Below are the distance to the site's neighbours and change in volume per atom of 16 silicon-doped crystals. All values come from calculations with MACE-MPA-0 in MACE 0.3.16.

| crystal | crystal structure | defect | mean distance to neighbours (Å) | change in volume (%) |
|---|---|---|---|---|
| In5Sb4P | R3m | Si-doped, cell of 30 atoms | 2.58 | −1.89 |
| YScGaN3 | P3m1 | Si-doped, cell of 24 atoms | 2.07 | −1.46 |
| Al7GaAs8 | P-4m2 | Si-doped, cell of 32 atoms | 2.42 | −1.20 |
| GaFe3 | Cu3Au type | Si-doped, cell of 32 atoms | 2.55 | −1.03 |
| Ga3AlAs4 | Amm2 | Si-doped, cell of 32 atoms | 2.42 | −0.89 |
| Al3Ga3As4P2 | P3m1 | Si-doped, cell of 36 atoms | 2.37 | −0.87 |
| Ga2Mo2C | P6_3/mmc | Si-doped, cell of 40 atoms | 2.82 | −0.42 |
| Al4C3 | R-3m | Si-doped, cell of 28 atoms | 1.81 | −0.38 |
| Al2Ga2SbAs3 | Amm2 | Si-doped, cell of 48 atoms | 2.48 | −0.37 |
| AlPt3 | Cu3Au type | Si-doped, cell of 32 atoms | 2.76 | −0.33 |
| AlAg | Pm | Si-doped, cell of 32 atoms | 2.86 | −0.28 |
| BP | wurtzite | Si-doped, cell of 36 atoms | 2.02 | 0.42 |
| NaPN2 | I-42d | Si-doped, cell of 32 atoms | 1.73 | 2.10 |
| Ta2Nb3CN4 | P3m1 | Si-doped, cell of 40 atoms | 2.40 | 2.19 |
| AlIn3N4 | Cm | Si-doped, cell of 32 atoms | 2.42 | 3.32 |
| Sc4AlInN6 | C2 | Si-doped, cell of 48 atoms | 2.47 | 3.59 |

At 2.86 Å, the distance to the site's neighbours of Si-doped AlAg is the largest in the set. That of Si-doped NaPN2, 1.73 Å, is the smallest. No clear link between the change in volume per atom and the distance to the site's neighbours appears among these crystals.